Listed here are minimum direct gap and effective hole mass for 7 crystals that contain nitrogen. They were obtained from calculations with VASP at the MS2 level. Geometry relaxation had been carried out with PBE and was not repeated here.

```
crystal           minimum direct gap (eV)  hole mass (mₑ)
Si2GeN4 (Pm)                          3.8             1.2
Ga3InN4 (Pm)                          0.8             0.3
Al7GaN8 (P3m1)                        3.6             0.8
ScAlIn2N4 (P4mm)                      0.9             0.6
Al7InN8 (P3m1)                        1.5             0.8
Al7BN8 (P3m1)                         4.3             0.9
AlGa4N5 (I-4m2)                       2.0             0.4
```

At the upper end of the minimum direct gap range is Al7BN8 with 4.3 eV. At the lower end is Ga3InN4 with 0.8 eV. In general, the effective hole mass is larger where the minimum direct gap is larger. The relation is a tendency, not a rule.

The tendency does not hold for Al7BN8 compared with Si2GeN4. With a larger minimum direct gap (4.3 eV, against 3.8 eV for Si2GeN4), Al7BN8 has a smaller effective hole mass, 0.9 mₑ against 1.2 mₑ. A mean minimum direct gap of 1.1 eV is found for the 3 crystals that contain indium, and one of 3.4 eV for the rest.